## Crystals that contain selenium: formation energy and density

Here we look at 20 crystals that contain selenium. Their formation energy and density were calculated with rev-vdW-DF2, using VASP, and are collected in the table.

```
crystal      structure  formation energy (eV/atom)  density (g/cm³)
Mo3Se5S           P3m1                       -0.51              6.7
TiPd4Te6Se4       P3m1                       -0.37              7.4
GeSnSe2S2           P1                       -0.31              4.2
VSn2Se6            R-3                       -0.42              5.9
Ge4Se3S             Pc                       -0.28              5.1
Zr3WSe8           Pmm2                       -0.99              6.3
NbWMo2Se8        P-6m2                       -0.69              7.3
Zr2W2Te5Se3       P3m1                       -0.54              7.6
NiSiP2Se6           C2                       -0.05              4.7
Zr2HfTiSe8        P2/m                       -1.30              6.0
Hf3TiSe8         P-3m1                       -1.29              7.0
TaW3Se8           Imm2                       -0.61              9.0
W3SnTe2Se6       P-6m2                       -0.24              8.4
TaNbTe2Se2        P3m1                       -0.60              7.7
HfTiTeSe3       P2_1/m                       -1.09              6.7
YNbTe2Se2        P-6m2                       -0.80              6.1
Pt2Sn2SeS7        P3m1                       -0.46              6.1
PbSe            I4/mmm                       -0.57              8.1
BiSb3Te3Se3         Cm                       -0.22              6.5
WSnSe4           P-3m1                       -0.21              7.3
```

If we sort the crystals by formation energy, the density goes up and down without a clear pattern. Splitting the table helps: the 3 crystals that contain hafnium average -1.23 eV/atom in formation energy, while the others average -0.46 eV/atom. The formation energy ranges from -1.30 eV/atom for Zr2HfTiSe8 up to -0.05 eV/atom for NiSiP2Se6. The calculations say nothing about whether each of these crystals can be made. Some of them exist only on paper so far.